# Calculated minimum direct gap and density of crystals of space group C2/m

Listed here are 9 crystals of space group C2/m with their minimum direct gap and density. The values were calculated with rev-vdW-DF2, using VASP 6.6.1. The mean atomic mass requires no calculation beyond the formula itself.

\begin{tabular}{lrrr}
\hline
crystal & mean atomic mass (u) & minimum direct gap (eV) & density (g/cm³) \\
\hline
AlCl3 & 33 & 5.1 & 2.50 \\
CdSnBr4 & 92 & 2.7 & 4.83 \\
GaTlBr2Cl2 & 84 & 1.9 & 5.16 \\
W2Se3S & 106 & 1.3 & 8.81 \\
W2TeS3 & 99 & 1.3 & 8.27 \\
GaI & 98 & 1.2 & 4.80 \\
PdAs6H12O4 & 27 & 1.2 & 3.17 \\
Pb2TeSe & 155 & 0.8 & 8.22 \\
MnSbS3 & 55 & 0.6 & 4.33 \\
\hline
\end{tabular}

In this table the highest density belongs to W2Se3S (8.81 g/cm³) and the lowest to AlCl3 (2.50 g/cm³). As a rule, though not without exceptions, the crystals whose mean atomic mass is higher also have the higher density.

Compared with GaTlBr2Cl2, GaI has the higher mean atomic mass (98 u against 84 u) and yet the lower density (4.80 g/cm³ against 5.16 g/cm³). Density equals mean atomic mass divided by volume per atom. For GaI the volume per atom is 34.0 Å³, against 27.1 Å³ for GaTlBr2Cl2, and this is enough to make GaI the less dense crystal even though its atoms are heavier. A mean density of 7.14 g/cm³ is found for the 3 crystals that contain sulfur, and one of 4.78 g/cm³ for the remainder. Although the mean atomic mass of W2TeS3 (99 u) is close to that of GaI (98 u), the density is 8.27 g/cm³ for the one and 4.80 g/cm³ for the other.